The volume per atom and density of 9 crystals that contain titanium follow. They were calculated with the unnamed plane-wave code, using PBE+D4. The mean atomic mass is not a calculated result. It follows from the formula.

\begin{tabular}{lrrrr}
\hline
crystal & structure & mean atomic mass (u) & volume per atom (Å³) & density (g/cm³) \\
\hline
TiTe2 & CdI2 type & 101 & 25.8 & 6.51 \\
TiSi2 & Cmcm & 35 & 13.9 & 4.15 \\
TiSi2 & Fddd & 35 & 13.7 & 4.19 \\
BaTiO3 & P4mm & 47 & 13.0 & 5.94 \\
TiCo & CsCl type & 53 & 13.0 & 6.83 \\
BaTiO3 & cubic perovskite & 47 & 12.8 & 6.07 \\
TiO2 & rutile & 27 & 10.4 & 4.23 \\
TiC & rock salt & 30 & 10.0 & 4.98 \\
TiB2 & P6/mmm & 23 & 8.3 & 4.63 \\
\hline
\end{tabular}

The density ranges from 4.15 g/cm³ for TiSi2 (Cmcm) to 6.83 g/cm³ for TiCo. There is a positive tendency. Where the density is higher, the mean atomic mass is mostly higher too. An exception: TiB2 has a higher density than TiSi2 (Cmcm) (4.63 g/cm³ against 4.15 g/cm³). Its mean atomic mass is lower all the same (23 u against 35 u). Heavier atoms raise density. Larger volume per atom lowers it. In TiSi2 (Cmcm) the second effect wins: its volume per atom is 13.9 Å³, while that of TiB2 is 8.3 Å³. So TiSi2 (Cmcm) is less dense.